Calculated values of defect formation energy and gap between filled and empty levels, point defects in crystals that contain oxygen

For 9 point defects in crystals that contain oxygen, the defect formation energy and gap between filled and empty levels were calculated with PBEsol in VASP 6.6.1. The results are given below.

```
crystal    crystal structure                                      defect  defect formation energy (eV)  gap between filled and empty levels (eV)
ZnAl4CdO8              F-43m                Al vacancy, cell of 27 atoms                        11.494                                       0.0
MgSnO2                P2_1/m           Sn interstitial, cell of 33 atoms                         2.339                                       0.2
PtO2                    Pnnm                 O vacancy, cell of 23 atoms                         2.714                                       0.3
TiO2                P6_3/mmc   O vacancy (site 2 of 2), cell of 35 atoms                         1.550                                       0.6
LiTa2AgO6                 R3   O vacancy (4-fold site), cell of 39 atoms                         4.924                                       0.7
LiNbO3                   R-3                 O vacancy, cell of 39 atoms                         5.703                                       0.9
ZrO2                P4_2/nmc                 O vacancy, cell of 47 atoms                         0.613                                       1.1
AlGa2InO6                 Cm  O vacancy (next to 2 Ga), cell of 29 atoms                         4.014                                       2.4
SiO2                   I-4m2   O vacancy (site 2 of 3), cell of 29 atoms                         5.716                                       5.4
```

Sorting by gap between filled and empty levels does not produce any recognizable order in the defect formation energy. Of the crystals in the table, the Al vacancy in ZnAl4CdO8 has the highest defect formation energy, at 11.494 eV, and the O vacancy in ZrO2 has the lowest defect formation energy, at 0.613 eV.